For 11 crystals of space group P-4m2 that contain oxygen, volume per atom and Young's modulus were calculated with PBEsol using the unnamed plane-wave code. The results are given below.

```
crystal,volume per atom (Å³),Young's modulus (GPa)
La2O3,18.15,103.0
ZnCuO2,11.46,81.0
Mg2ZnCdO4,12.80,93.7
MgZnCd2O4,13.81,74.9
Cd2SeO,20.91,38.7
Lu2O3,14.43,128.7
MgZnO2,11.84,114.9
NiCuO2,10.10,95.5
ZrHfO4,11.02,187.7
Gd2O3,15.89,121.1
Y2O3,15.32,125.7
```

Within this set, Young's modulus does not follow volume per atom in any clear way. The volume per atom ranges from 10.10 Å³ for NiCuO2 to 20.91 Å³ for Cd2SeO.